Calculated formation energy and volume per atom for crystals that contain tin

The following formation energy and volume per atom values were obtained from SevenNet 0.13.0 calculations with SevenNet-0+D3(BJ). The set comprised 10 crystals that contain tin. The mean atomic mass listed was obtained from the formula of each crystal.

```
crystal     structure  formation energy (eV/atom)  mean atomic mass (u)  volume per atom (Å³)
SnO2         I4_1/amd                     −1.7083                    50                  14.0
Sr2HfSnO6      P4/mmm                     −2.9306                    57                  13.8
Ba2TiSnO6       Fm-3m                     −2.7991                    54                  13.6
Ba3Ti2SnO9       Cmm2                     −2.9412                    51                  13.6
Ca2SnPbO6        C2/m                     −2.1050                    50                  13.5
BaSrTiSnO6      F-43m                     −2.8017                    49                  13.2
Sr2TiSnO6        I4/m                     −2.8295                    44                  12.7
Zn2SnO4        spinel                     −1.5075                    45                  11.8
HfSiSn2O8        Immm                     −2.4053                    48                  11.3
GeSnO4         Pmn2_1                     −1.7456                    43                  11.0
```

Of all entries, SnO2 had the largest volume per atom (14.0 Å³) and GeSnO4 the smallest (11.0 Å³). Crystals with a larger volume per atom generally had a higher mean atomic mass as well. Against the tendency, SnO2 shows a larger volume per atom than Ba2TiSnO6 (14.0 Å³ vs. 13.6 Å³), while its mean atomic mass is lower (50 u vs. 54 u). The tendency likewise did not hold for Sr2TiSnO6 and HfSiSn2O8. The volume per atom of Sr2TiSnO6 was larger at 12.7 Å³, compared with 11.3 Å³ for HfSiSn2O8, while its mean atomic mass was lower, at 44 u compared with 48 u.